# Computed distance to the site's neighbours and substitution energy of zinc-doped crystals

Calculated distance to the site's neighbours and substitution energy are given here for 13 zinc-doped crystals. The method is PET-OMat-S, and the program is UPET.

| crystal | crystal structure | defect | mean distance to neighbours (Å) | substitution energy (eV) |
|---|---|---|---|---|
| Ni | fcc | Zn-doped, cell of 27 atoms | 2.50 | -0.396 |
| Al3Cu2 | P-3m1 | Zn-doped, +1.6% biaxial strain in the (0001) plane, cell of 45 atoms | 2.75 | -0.011 |
| ZrAl2 | P6_3/mmc | Zn-doped, cell of 36 atoms | 2.62 | 0.064 |
| AlGa2As3 | Imm2 | Zn-doped, cell of 30 atoms | 2.47 | 0.435 |
| Fe | hcp | Zn-doped, cell of 36 atoms | 2.51 | 0.723 |
| GaBP2 | R3m | Zn-doped, cell of 28 atoms | 2.28 | 0.433 |
| Fe3CoNi2 | Pmmm | Zn-doped, cell of 36 atoms | 2.55 | 0.063 |
| TiAlCu2 | Heusler | Zn-doped, cell of 32 atoms | 2.61 | 0.457 |
| TiTaAlC | P-3m1 | Zn-doped, cell of 32 atoms | 2.99 | 0.597 |
| FeCo | R-3m | Zn-doped, cell of 32 atoms | 2.54 | -0.185 |
| TaCo2 | cubic Laves | Zn-doped, cell of 24 atoms | 2.41 | 0.338 |
| Mo5SiB2 | I4/mcm | Zn-doped, cell of 32 atoms | 2.64 | 1.573 |
| CoNi3Si8 | Pm-3m | Zn-doped, cell of 24 atoms | 2.46 | 2.995 |

Sorting the table by the substitution energy does not bring the distances to the site's neighbours into any clear order. At 2.995 eV, Zn-doped CoNi3Si8 has the highest substitution energy in the table. At the other end stands Zn-doped Ni, with -0.396 eV. Each defect is neutral. Atoms added or removed are taken from or given to the pure elements.